## Calculated mean nearest-neighbour distance and density of states near the Fermi level of films with (100) faces

Calculated values of mean nearest-neighbour distance and density of states near the Fermi level are tabulated for 9 films with (100) faces. The method is r2SCAN and the program VASP 6.6.1.

```
crystal         crystal structure    film  mean nearest-neighbour distance (Å)  DOS within 0.2 eV of the Fermi level (states/eV per atom)
Ti2Mo3(100)                  C2/m  12.7 Å                               2.5947                                                        1.1
IrW(100)                     Pmma   4.4 Å                               2.5852                                                        0.8
V3B2(100)                  P4/mbm  11.4 Å                               2.0421                                                        0.6
KLaNb2O6(100)               I-42m   5.6 Å                               2.0404                                                        0.5
KNi2Sb2P2(100)               Immm   9.4 Å                               2.4441                                                        0.5
SrCu2Sb2(100)              P4/nmm   9.1 Å                               2.7306                                                        0.4
GaIn2Te3(100)                C2/m  19.2 Å                               2.9502                                                        0.4
HfNiGe2(100)               Pmn2_1   3.9 Å                               2.4001                                                        0.3
NiAs2(100)                   Pnnm  11.8 Å                               2.3049                                                        0.3
```

The mean nearest-neighbour distance and the density of states near the Fermi level appear unrelated for these crystals.